### A table of crystals of four elements with their effective electron mass and minimum optical phonon frequency

Each row is one of 17 crystals of four elements. The effective electron mass and minimum optical phonon frequency come from calculations with PBE. The program was VASP.

```
crystal             electron mass (mₑ)  min. optical phonon at Γ (cm⁻¹)
Sc2GaInS6 (P-3m1)                 0.13                               26
Cs2SnPbI6 (P4/mmm)                0.15                              -37
SrMgTeSe (R3m)                    0.17                               82
SiGe2PbO8 (P2)                    0.17                              118
AlGaCu2S4 (I-4)                   0.18                               80
SiGeSn2O8 (Cmmm)                  0.21                              122
ZnAl6SnN8 (Pm)                    0.26                              145
Sr2AlSbO6 (Fm-3m)                 0.28                              -90
ScAlInN3 (P-3m1)                  0.40                               82
SrAgOF (P4/nmm)                   0.40                             -170
ZnSnSeS (P3m1)                    0.41                               32
KTaAg2S4 (I-42m)                  0.53                               28
SrZrAg2S4 (Cmm2)                  0.57                               40
Li2NbVO6 (R-3)                    0.57                             -345
BaCaZr2O6 (Pmm2)                  0.68                               83
Li2NbSbO6 (R-3)                   0.69                              112
LaY2ScO6 (R3)                     0.92                              120
```

Knowing the minimum optical phonon frequency of a crystal here does not help to guess its effective electron mass. In this table, a negative frequency stands for an imaginary one. An imaginary frequency means the structure is not stable in this form.